We computed the minimum direct gaps of 13 crystals of two elements at the HSE06@PBE level in GPAW, and the table gathers the values. The geometries used throughout were relaxed beforehand with PBEsol, a different method from the one used for the properties. We include the mean atomic mass for reference. It is obtained from the formula, not computed.

| crystal | mean atomic mass (u) | minimum direct gap (eV) |
|---|---|---|
| SiC (Pnnm) | 20.0 | 2.667 |
| SnO2 (P2_1) | 50.2 | 3.727 |
| CdTe (P3_121) | 120.0 | 0.894 |
| SiGe3 (Cm) | 61.5 | 1.012 |
| HgTe (P3_221) | 164.1 | 0.911 |
| In2O3 (C2/c) | 55.5 | 2.615 |
| As2O5 (Fdd2) | 32.8 | 4.045 |
| SiGe (C2/c) | 50.4 | 1.207 |
| MgTe (P6_422) | 76.0 | 2.598 |
| Cs2Se3 (Cmc2_1) | 100.5 | 1.533 |
| NaN3 (R-3m) | 16.3 | 5.771 |
| TlCl (Cmcm) | 119.9 | 2.903 |
| Si3Ge5 (Pm) | 55.9 | 0.941 |

The mean atomic mass and the minimum direct gap largely run against each other here: a higher mean atomic mass usually comes with a smaller minimum direct gap. The trend does not hold for TlCl and SiGe. Although the mean atomic mass of TlCl is higher (119.9 u versus 50.4 u), its minimum direct gap (2.903 eV) is larger than that of SiGe (1.207 eV). A second exception is Cs2Se3, which has a higher mean atomic mass than Si3Ge5 (100.5 u against 55.9 u), yet its minimum direct gap is larger than that of Si3Ge5 (1.533 eV against 0.941 eV). The 3 crystals that contain germanium have a mean minimum direct gap of 1.053 eV, compared with 2.766 eV for the rest.